Worked example: mean nearest-neighbour distance, density and formation energy of crystals that contain silicon

Consider the following 12 crystals that contain silicon. Their mean nearest-neighbour distance, density and formation energy were calculated using UPET 0.3.1 at the PET-MAD-S 1.6 level, and the results are given in the table. The mean atomic mass is not a result of the calculations. It follows directly from the chemical formula.

```
crystal      structure  mean nearest-neighbour distance (Å)  mean atomic mass (u)  density (g/cm³)  formation energy (eV/atom)
HfTaSi2         P2_1/m                                 2.52                   104            10.88                     -0.6813
TaVSi2            Cmmm                                 2.49                    72             8.34                     -0.2107
Ti2TaVSi8         C222                                 2.50                    46             5.62                     -0.4950
Si4PbC5            I-4                                 1.93                    38             5.41                      0.1059
Ti2SiGe           P2/m                                 2.60                    49             5.37                     -0.5084
TiMoSi4           F222                                 2.52                    43             5.26                     -0.4714
HfTi3Si8          Amm2                                 2.49                    46             5.17                     -0.5411
TiMoSi4         P2_1/m                                 2.47                    43             5.09                     -0.3639
ZrTi3Si4            Pm                                 2.50                    43             4.62                     -0.8263
Si2GeN4          I-42d                                 1.75                    26             4.36                     -0.8595
ZrSi       zinc blende                                 2.61                    60             3.62                      0.4297
Si6GeC5             R3                                 1.94                    25             3.54                      0.0067
```

Of all the crystals listed, ZrSi has the largest mean nearest-neighbour distance (2.61 Å) and Si2GeN4 the smallest (1.75 Å). As a general tendency, where the mean nearest-neighbour distance is larger, the mean atomic mass is higher too. Compare TiMoSi4 (F222) with TaVSi2. The mean nearest-neighbour distance of TiMoSi4 (F222) is larger (2.52 Å against 2.49 Å), while its mean atomic mass is lower (43 u against 72 u). Comparing ZrTi3Si4 with HfTi3Si8 gives another exception. Although ZrTi3Si4 has the larger mean nearest-neighbour distance, at 2.50 Å against 2.49 Å, its mean atomic mass of 43 u is lower than the 46 u found for HfTi3Si8. HfTaSi2 and HfTi3Si8 have almost the same mean nearest-neighbour distance, 2.52 Å and 2.49 Å, but clearly different mean atomic masses: 104 u and 46 u.